What follows are the calculated band gaps of 9 crystals of space group P-4m2 that contain phosphorus. The method was PBEsol, and the program was Elk. A separate method, r2SCAN, was used to relax the structures first. The calculations did not produce the mean atomic mass. It follows from the formula of each crystal.

```
crystal,band gap (eV),mean atomic mass (u)
AlBP2,0.6,25
B2AsP,1.0,32
GaBP2,0.3,36
ZnSiP2,0.7,39
Ga2AsP,1.0,61
ZnSnP2,0.5,62
ZnPbP2,0.0,84
In2AsP,0.0,84
In2SbP,0.0,96
```

Crystals with a larger band gap tend to have a lower mean atomic mass. The tendency does not hold for Ga2AsP and AlBP2. Of the two, Ga2AsP has the larger band gap, at 1.0 eV compared with 0.6 eV. But its mean atomic mass of 61 u is higher than the 25 u of AlBP2.